# Computed values for sheets that contain selenium: band gap, energy above the bulk and effective electron mass

Below, 11 sheets that contain selenium are compared by their band gap, energy above the bulk and effective electron mass, each calculated with r2SCAN+D3(BJ) as implemented in VASP.

```json
[
  {"crystal": "Pt2Sn2SeS7", "form": "2 layers", "band gap (eV)": 1.57, "energy above the bulk (J/m²)": 0.3, "electron mass (mₑ)": 0.8},
  {"crystal": "Nb2SeS3Br4", "form": "3 layers", "band gap (eV)": 1.50, "energy above the bulk (J/m²)": 0.3, "electron mass (mₑ)": 1.0},
  {"crystal": "Mo4Se5S3", "form": "2 layers", "band gap (eV)": 1.25, "energy above the bulk (J/m²)": 0.4, "electron mass (mₑ)": 0.5},
  {"crystal": "Hf2Sn2Se5S3", "form": "single layer", "band gap (eV)": 1.22, "energy above the bulk (J/m²)": 0.3, "electron mass (mₑ)": 0.6},
  {"crystal": "Hg3AsSe3SI", "form": "3 layers", "band gap (eV)": 0.98, "energy above the bulk (J/m²)": 0.4, "electron mass (mₑ)": 0.3},
  {"crystal": "Hf3Se5S", "form": "2 layers", "band gap (eV)": 0.98, "energy above the bulk (J/m²)": 0.3, "electron mass (mₑ)": 0.4},
  {"crystal": "Mo3TeSeS4", "form": "2 layers", "band gap (eV)": 0.98, "energy above the bulk (J/m²)": 0.5, "electron mass (mₑ)": 0.5},
  {"crystal": "HfSe2", "form": "2 layers", "band gap (eV)": 0.91, "energy above the bulk (J/m²)": 0.4, "electron mass (mₑ)": 0.4},
  {"crystal": "Zr2Se3S", "form": "2 layers", "band gap (eV)": 0.82, "energy above the bulk (J/m²)": 0.4, "electron mass (mₑ)": 0.4},
  {"crystal": "BiSb3Te5Se", "form": "2 layers", "band gap (eV)": 0.59, "energy above the bulk (J/m²)": 0.3, "electron mass (mₑ)": 0.1},
  {"crystal": "SiSeS", "form": "3 layers", "band gap (eV)": 0.58, "energy above the bulk (J/m²)": 0.3, "electron mass (mₑ)": 0.3}
]
```

At one end of the range sits Nb2SeS3Br4, with an effective electron mass of 1.0 mₑ. At the other end is BiSb3Te5Se, with 0.1 mₑ. There is a general trend for the band gap to be larger where the effective electron mass is larger. Still, there are departures from the trend, such as Zr2Se3S and Hg3AsSe3SI. Here Zr2Se3S has the larger effective electron mass, at 0.4 mₑ against 0.3 mₑ, while its band gap is smaller, at 0.82 eV against 0.98 eV.